Here you will find calculated values of the effective electron mass, formation energy and minimum direct gap for 9 crystals of space group R-3m. The calculations were done with WC in SIESTA.

```
crystal	electron mass (mₑ)	formation energy (eV/atom)	minimum direct gap (eV)
LiSbSe2	0.2	-0.700	0.549
Na4HgSb2	0.2	-0.363	0.911
KBiO2	0.3	-1.421	1.594
Na7AgO4	0.4	-0.989	1.110
Ba2CaB2O6	0.5	-3.035	4.415
ZrCdN2	0.8	-1.043	2.248
Cs2LiLuCl6	1.3	-2.309	5.127
KCu3O2	1.4	-0.573	1.481
NaCu3O2	2.4	-0.607	1.199
```

Of all crystals in the table, Cs2LiLuCl6 has the largest minimum direct gap (5.127 eV) and LiSbSe2 the smallest (0.549 eV). As a general tendency, the minimum direct gap is smaller where the formation energy is higher. Compare KCu3O2 with LiSbSe2. Although KCu3O2 has the higher formation energy (−0.573 eV/atom, against −0.700 eV/atom for LiSbSe2), its minimum direct gap of 1.481 eV is larger than the 0.549 eV of LiSbSe2. If the table is split into the 3 crystals that contain sodium and the rest, the mean minimum direct gap is 1.073 eV for the first group and 2.569 eV for the second.